Table of point defects in crystals that contain oxygen with maximum atomic spin moment and maximum gap near the Fermi level

Each row of the table is one of 14 point defects in crystals that contain oxygen. The columns give the maximum atomic spin moment and maximum gap near the Fermi level. These are results of LDA calculations in VASP. Structure relaxation was done separately, with PBEsol.

| crystal | crystal structure | defect | max. spin moment of an atom (μB) | max. gap near the Fermi level (eV) |
|---|---|---|---|---|
| LaAlO3 | R-3c | Ta-doped, cell of 40 atoms | 1.20 | 3.5 |
| KNbO3 | R3m | Ir-doped, cell of 45 atoms | 0.94 | 1.2 |
| Ca3SiO5 | R3m | N-doped, cell of 27 atoms | 0.44 | 3.4 |
| LaYAl2O6 | R32 | Al vacancy, cell of 39 atoms | 0.32 | 4.4 |
| SiGeN2O | P2_1 | 12.5% S | 0.28 | 1.8 |
| Ba2TiSnO6 | Amm2 | Sn vacancy, cell of 39 atoms | 0.28 | 2.5 |
| Ba3SiO5 | I4/mcm | Sb-doped, cell of 36 atoms | 0.21 | 1.8 |
| SiO2 | Fddd | Sb-doped, cell of 36 atoms | 0.21 | 3.7 |
| ScInSi2O7 | C2 | Sb-doped, cell of 33 atoms | 0.19 | 2.0 |
| Ti2AlCuO6 | R3 | Li interstitial, cell of 41 atoms | 0.19 | 0.9 |
| SrWO4 | I4_1/a | Nb-doped, cell of 24 atoms | 0.14 | 4.1 |
| Na2SiO3 | Cmc2_1 | Na vacancy, cell of 35 atoms | 0.13 | 3.8 |
| InCuO2 | R-3m | Hg-doped, cell of 28 atoms | 0.10 | 0.4 |
| Li2TaNbO6 | R3 | Hf-doped, cell of 40 atoms | 0.09 | 3.3 |

For these crystals, knowing the maximum gap near the Fermi level does not help to guess the maximum atomic spin moment.